Calculated data: volume per atom and density of 8 crystals that contain germanium. Method: PBE. Program: VASP. Mean atomic mass does not depend on the calculations. The formula fixes it.

| crystal | volume per atom (Å³) | density (g/cm³) | mean atomic mass (u) |
|---|---|---|---|
| NiGe3 (Fm-3m) | 16.51 | 6.96 | 69.1 |
| Ge2SnSe3 (I4/mmm) | 24.54 | 5.65 | 83.5 |
| MoGe (NiAs type) | 16.08 | 8.70 | 84.3 |
| Ge3Sn2 (P6/mmm) | 34.62 | 4.37 | 91.1 |
| Zr2WGe2 (R-3m) | 22.18 | 7.66 | 102.3 |
| PtGe3 (P4_2/nmc) | 18.37 | 9.33 | 103.2 |
| PtGe3 (Pm-3n) | 17.94 | 9.56 | 103.2 |
| GeSn2 (Fmmm) | 25.12 | 6.83 | 103.3 |

Density and volume per atom tend to move in opposite directions. Where the density is higher, the volume per atom is mostly smaller. PtGe3 (P4_2/nmc) goes against this: its density is higher than that of NiGe3 (9.33 g/cm³ against 6.96 g/cm³), yet its volume per atom is larger (18.37 Å³ against 16.51 Å³). PtGe3 (P4_2/nmc): more volume per atom than NiGe3, yet denser. Cause: mean atomic mass 103.2 u against 69.1 u. PBE tends to overestimate volumes slightly. This makes the densities slightly too low.